Table of effective electron mass and formation energy for crystals that contain oxygen

Effective electron mass and formation energy of 12 crystals that contain oxygen, from PBEsol calculations in CP2K.

| crystal | structure | electron mass (mₑ) | formation energy (eV/atom) |
|---|---|---|---|
| Ge3SnO8 | C2/m | 0.2 | -1.58 |
| SnPbCl2O | Pmmn | 0.3 | -1.19 |
| WSnO5 | Pm | 0.5 | -1.79 |
| TiO2 | P4_2/nmc | 0.7 | -3.04 |
| Ba2Cu2O3 | C2/m | 0.8 | -1.66 |
| ZrSiGeO6 | P2 | 0.8 | -2.45 |
| CaTa2SnO7 | Imma | 0.8 | -2.79 |
| LuScO3 | P3m1 | 1.0 | -3.56 |
| CaTeO3 | P2_1/m | 1.0 | -1.81 |
| ZrSiO4 | Fmmm | 1.1 | -2.88 |
| LaLuV2O8 | I-4m2 | 1.1 | -3.02 |
| Zr2HfTiO8 | R-3m | 2.1 | -3.38 |

SnPbCl2O tops the table in formation energy with -1.19 eV/atom, and LuScO3 comes last with -3.56 eV/atom. Formation energy tends to fall as effective electron mass rises in this table. An exception is CaTeO3: its effective electron mass is larger than that of TiO2 (1.0 mₑ against 0.7 mₑ), yet its formation energy is higher (-1.81 eV/atom against -3.04 eV/atom). Averaged over the 4 crystals that contain tin, formation energy is -1.84 eV/atom. The remaining crystals average -2.73 eV/atom.